Computed band gaps in crystals that contain nitrogen

Calculations with r2SCAN in VASP give the band gaps of the 12 crystals that contain nitrogen listed here. The mean atomic mass in the table is not a result of the calculations but follows directly from the chemical formula.

<table>
<tr><th>crystal</th><th>structure</th><th>band gap (eV)</th><th>mean atomic mass (u)</th></tr>
<tr><td>TaN</td><td>rock salt</td><td>0.0</td><td>97.48</td></tr>
<tr><td>Ga4P3N</td><td>Amm2</td><td>0.1</td><td>48.23</td></tr>
<tr><td>Si3C3N8</td><td>P-6</td><td>2.7</td><td>16.60</td></tr>
<tr><td>In2BiN</td><td>P-4m2</td><td>0.0</td><td>113.16</td></tr>
<tr><td>GaN</td><td>Cmm2</td><td>2.0</td><td>41.87</td></tr>
<tr><td>LaN</td><td>zinc blende</td><td>1.5</td><td>76.46</td></tr>
<tr><td>YIn3N4</td><td>P3m1</td><td>0.7</td><td>61.17</td></tr>
<tr><td>AlN</td><td>zinc blende</td><td>3.9</td><td>20.49</td></tr>
<tr><td>Y3AlN4</td><td>P3m1</td><td>2.0</td><td>43.72</td></tr>
<tr><td>ZrN2</td><td>I4_1/amd</td><td>0.0</td><td>39.75</td></tr>
<tr><td>YN</td><td>CsCl type</td><td>0.0</td><td>51.46</td></tr>
<tr><td>GaN</td><td>zinc blende</td><td>2.1</td><td>41.87</td></tr>
</table>

On the whole, the crystals whose band gap is larger are those whose mean atomic mass is lower. LaN and ZrN2 go against this tendency. The band gap of LaN is larger (1.5 eV against 0.0 eV), while its mean atomic mass is higher: 76.46 u against 39.75 u.